Minimum direct gap, electron affinity and surface energy in a set of films that contain antimony

The table gives calculated minimum direct gap, electron affinity and surface energy for 6 films that contain antimony. The calculations were done in GPAW at the LDA level.

```json
[
  {"crystal": "B3SbAs2(100)", "crystal structure": "Imm2", "film": "3.5 Å", "minimum direct gap (eV)": 1.33, "electron affinity (eV)": 4.432, "surface energy (J/m²)": 1.26},
  {"crystal": "AlGa2Sb3(11-20)", "crystal structure": "P3m1", "film": "4.3 Å", "minimum direct gap (eV)": 1.28, "electron affinity (eV)": 4.032, "surface energy (J/m²)": 0.57},
  {"crystal": "InSb(110)", "crystal structure": "zinc blende", "film": "11.4 Å", "minimum direct gap (eV)": 0.58, "electron affinity (eV)": 4.191, "surface energy (J/m²)": 0.53},
  {"crystal": "GaInSb2(100)", "crystal structure": "Pmn2_1", "film": "6.6 Å", "minimum direct gap (eV)": 0.91, "electron affinity (eV)": 4.617, "surface energy (J/m²)": 0.52},
  {"crystal": "InAlSb2(11-20)", "crystal structure": "R3m", "film": "4.4 Å", "minimum direct gap (eV)": 1.35, "electron affinity (eV)": 3.963, "surface energy (J/m²)": 0.52},
  {"crystal": "LiSbSe2(010)", "crystal structure": "Cm", "film": "5.6 Å", "minimum direct gap (eV)": 0.23, "electron affinity (eV)": 4.639, "surface energy (J/m²)": 0.26}
]
```

Crystals with a larger electron affinity mostly have a smaller minimum direct gap. One case that goes against this is B3SbAs2(100) compared with AlGa2Sb3(11-20). With an electron affinity of 4.432 eV against 4.032 eV, B3SbAs2(100) has the larger electron affinity, but its minimum direct gap of 1.33 eV is larger than the 1.28 eV of AlGa2Sb3(11-20). GaInSb2(100) and LiSbSe2(010) have nearly the same electron affinity (4.617 eV and 4.639 eV), but their minimum direct gaps are clearly different (0.91 eV and 0.23 eV).